For 11 crystals of space group P4/mmm, the density, mean nearest-neighbour distance and formation energy given below were calculated with MACE-MPA-0 using MACE.

| crystal | density (g/cm³) | mean nearest-neighbour distance (Å) | formation energy (eV/atom) |
|---|---|---|---|
| Ti2FeRu | 7.580 | 2.60 | -0.58 |
| Sr3Hf2TiO9 | 6.611 | 2.18 | -3.43 |
| Sr3HfTi2O9 | 5.822 | 2.14 | -3.36 |
| LiZnH2 | 3.243 | 1.93 | -0.02 |
| Ca3Ti2SnO9 | 4.295 | 2.11 | -2.89 |
| NaGaO2 | 5.017 | 2.07 | -1.49 |
| ScSn2BiO6 | 6.629 | 2.22 | -1.61 |
| Sr4TiNb2PbO12 | 5.619 | 2.16 | -2.74 |
| NbSnPb2O6 | 8.548 | 2.21 | -1.80 |
| Cd7Si | 7.720 | 3.11 | 0.14 |
| Ba4HfSnPb2O12 | 7.737 | 2.28 | -2.38 |

Where the mean nearest-neighbour distance is larger, the density is usually higher too. Take Ti2FeRu and NbSnPb2O6. The mean nearest-neighbour distance of Ti2FeRu is larger, 2.60 Å against 2.21 Å, but its density, 7.580 g/cm³, is lower than that of NbSnPb2O6, 8.548 g/cm³. Of all entries, the largest mean nearest-neighbour distance belongs to Cd7Si (3.11 Å) and the smallest mean nearest-neighbour distance to LiZnH2 (1.93 Å). These calculations do not show whether every crystal listed can actually be made. Some are known only on paper.